**Calculated elastic constant C33, volume per atom and maximum zone-centre phonon frequency without LO shift for crystals of space group P-3m1 that contain rhodium**

For 9 crystals of space group P-3m1 that contain rhodium I calculated the elastic constant C33, volume per atom and maximum zone-centre phonon frequency without LO shift with PET-OMat-S, using UPET. The results are in the table below.

```
crystal,C33 (GPa),volume per atom (Å³),"max. phonon at Γ, no LO shift (cm⁻¹)"
NiRh2Ge3,124,14.26,187.61
Cs4AgRhC4,181,30.50,1759.89
Cs4CuRhC4,199,29.29,1747.81
Cs4AuRhC4,210,30.30,1775.82
Ti3NiRh2,240,14.57,226.08
InFe2Rh3,259,14.75,227.05
TiNb3Al2Rh6,287,15.42,332.44
Al6Co2RhIr3,361,13.06,356.14
CoRh,403,12.69,256.88
```

As a rule, the higher the maximum zone-centre phonon frequency without LO shift, the larger the volume per atom, although the trend is not strict. One exception is Al6Co2RhIr3: its maximum zone-centre phonon frequency without LO shift is higher than that of InFe2Rh3 (356.14 cm⁻¹ against 227.05 cm⁻¹), yet its volume per atom is smaller (13.06 Å³ against 14.75 Å³). A further case is CoRh compared with NiRh2Ge3. Its maximum zone-centre phonon frequency without LO shift is higher (256.88 cm⁻¹ versus 187.61 cm⁻¹), and still the volume per atom comes out smaller for CoRh, at 12.69 Å³ against 14.26 Å³ for NiRh2Ge3. The volume per atom along Cs4CuRhC4 29.29 Å³, Cs4AgRhC4 30.50 Å³, Cs4AuRhC4 30.30 Å³, where one element moves down its group, goes up at some steps and down at others. Mean volume per atom: 30.03 Å³ for the 3 crystals that contain carbon, 14.12 Å³ for all others. The largest volume per atom in the table belongs to Cs4AgRhC4 (30.50 Å³), the smallest to CoRh (12.69 Å³).